The table covers 14 crystals that contain arsenic. Each row gives the Debye temperature, formation energy and maximum zone-centre phonon frequency without LO shift as calculated with PBEsol in VASP 6.6.1.

\begin{tabular}{lrrrr}
\hline
crystal & structure & elastic Debye temperature (K) & formation energy (eV/atom) & max. phonon at Γ, no LO shift (cm⁻¹) \\
\hline
Nb2V2Si4As3P & I4mm & 568.99 & -0.6070 & 523.6 \\
Nb2AsP & P-6m2 & 513.09 & -0.9197 & 369.5 \\
Al2GaAsN2 & I-4m2 & 489.72 & -0.5638 & 590.3 \\
InBAsN & P3m1 & 443.61 & -0.0975 & 913.9 \\
Al2GaAs2P & I-4m2 & 394.65 & -0.4308 & 413.1 \\
CaNi2As2 & I4/mmm & 349.58 & -0.7138 & 251.2 \\
Al2InAs2P & I-4m2 & 341.66 & -0.3731 & 397.1 \\
Al2SbAs & R3m & 320.78 & -0.2341 & 355.6 \\
In4As3P & R3m & 249.37 & -0.1888 & 306.9 \\
In6As5N & P31m & 243.04 & -0.1160 & 478.6 \\
LiHgAs & half-Heusler & 221.80 & -0.3449 & 233.8 \\
BaNaAs & P-6m2 & 179.11 & -0.7180 & 237.1 \\
CsSn2AsBr2 & P-6m2 & 163.46 & -0.7660 & 157.7 \\
Au3AsS3 & R3c & 139.60 & -0.0618 & 366.0 \\
\hline
\end{tabular}

- The extremes of the Debye temperature are Nb2V2Si4As3P at 568.99 K and Au3AsS3 at 139.60 K.
- There is a tendency for the maximum zone-centre phonon frequency without LO shift to be higher where the Debye temperature is higher.
- CaNi2As2 has a higher Debye temperature than In6As5N (349.58 K vs. 243.04 K), yet the maximum zone-centre phonon frequency without LO shift of CaNi2As2 is lower: 251.2 cm⁻¹ vs. 478.6 cm⁻¹.